Crystals of space group I4/mmm that contain selenium: volume per atom and density

We calculated the volume per atom and density of 11 crystals of space group I4/mmm that contain selenium. The method was r2SCAN, and the runs were done in GPAW. The mean atomic mass is the exception among the columns. It follows from the formula alone.

| crystal | mean atomic mass (u) | volume per atom (Å³) | density (g/cm³) |
|---|---|---|---|
| Sn4PbTe4Se | 127.14 | 31.66 | 6.67 |
| Sn3Te2Se | 115.05 | 30.50 | 6.26 |
| Pb4TeSe2S | 143.30 | 30.10 | 7.90 |
| SnPb2Se3 | 128.34 | 28.67 | 7.43 |
| SnPb2SeS2 | 112.70 | 26.75 | 7.00 |
| BaAu2Se2 | 137.84 | 24.84 | 9.22 |
| TlCu2Se2 | 97.88 | 21.29 | 7.64 |
| Bi2SeO2 | 105.79 | 18.61 | 9.44 |
| Sb2SeO2 | 70.90 | 16.90 | 6.96 |
| As2SeO2 | 52.16 | 14.26 | 6.07 |
| P2SeO2 | 34.58 | 12.69 | 4.53 |

Sn4PbTe4Se has the largest volume per atom here, 31.66 Å³. P2SeO2 has the smallest, 12.69 Å³. Now compare the mean atomic mass with the volume per atom. Crystals whose mean atomic mass is higher mostly have a larger volume per atom too. This is a tendency, not a strict rule. Compare BaAu2Se2 with Sn3Te2Se. The mean atomic mass is 137.84 u for BaAu2Se2 and 115.05 u for Sn3Te2Se. The volume per atom is 24.84 Å³ for BaAu2Se2 and 30.50 Å³ for Sn3Te2Se. So here the trend breaks, since the volume per atom of BaAu2Se2 is smaller. Now split the table. 4 crystals contain oxygen. Their mean volume per atom is 15.61 Å³. The others average 27.69 Å³. In the series P2SeO2 12.69 Å³, As2SeO2 14.26 Å³, Sb2SeO2 16.90 Å³, Bi2SeO2 18.61 Å³, one element is swapped for the next one down its group. Each swap raises the volume per atom.